We used Quantum ESPRESSO with rev-vdW-DF2 to calculate the minimum direct gap, density and lattice parameter a of 9 crystals with the zinc-blende structure. The table shows what came out. The mean atomic mass column is simply worked out from each formula.

```
crystal,minimum direct gap (eV),density (g/cm³),mean atomic mass (u),a (Å)
SiC,4.557,3.2,20.0,4.38
AlN,4.024,3.2,20.5,4.40
LiCl,5.890,1.7,21.2,5.47
ScN,2.381,3.4,29.5,4.87
BAs,3.275,5.1,42.9,4.81
BeSe,4.263,4.2,44.0,5.16
CdSe,0.351,5.5,95.7,6.15
PbO,0.634,8.3,111.6,5.63
TlI,2.583,4.6,165.6,7.82
```

In general, the density goes down as the minimum direct gap goes up, although not in every case. BAs and ScN depart from this pattern. The minimum direct gap is larger for BAs (3.275 eV) than for ScN (2.381 eV), yet the density of BAs, at 5.1 g/cm³, is higher than the 3.4 g/cm³ found for ScN. The minimum direct gap ranges from 0.351 eV for CdSe up to 5.890 eV for LiCl.